## Results for crystals that contain sulfur: minimum direct gaps

For 6 crystals that contain sulfur, the minimum direct gaps come from calculations with HSE03 in VASP 6.6.1. The table collects them. Before these calculations, the structures had been relaxed with PBE. The mean atomic mass column is not computed. It is fixed by the chemical formula.

\begin{tabular}{lrrr}
\hline
crystal & structure & minimum direct gap (eV) & mean atomic mass (u) \\
\hline
Mg3CdTe3S & Pmm2 & 2.059 & 75 \\
NaBiS2 & Fdd2 & 1.668 & 74 \\
ZnSO4 & Pnma & 5.632 & 27 \\
Pb2SeS & R-3m & 0.815 & 131 \\
K3PSe2S2 & Fmm2 & 2.971 & 46 \\
CdBi2S4 & I-42d & 1.740 & 94 \\
\hline
\end{tabular}

The minimum direct gap and the mean atomic mass tend to move in opposite directions. A larger minimum direct gap usually comes with a lower mean atomic mass. Compare Mg3CdTe3S with NaBiS2. The minimum direct gap is 2.059 eV for Mg3CdTe3S and 1.668 eV for NaBiS2. The mean atomic mass is 75 u for Mg3CdTe3S and 74 u for NaBiS2, so it is higher for the crystal with the larger minimum direct gap. The largest minimum direct gap belongs to ZnSO4, at 5.632 eV. The smallest belongs to Pb2SeS, at 0.815 eV.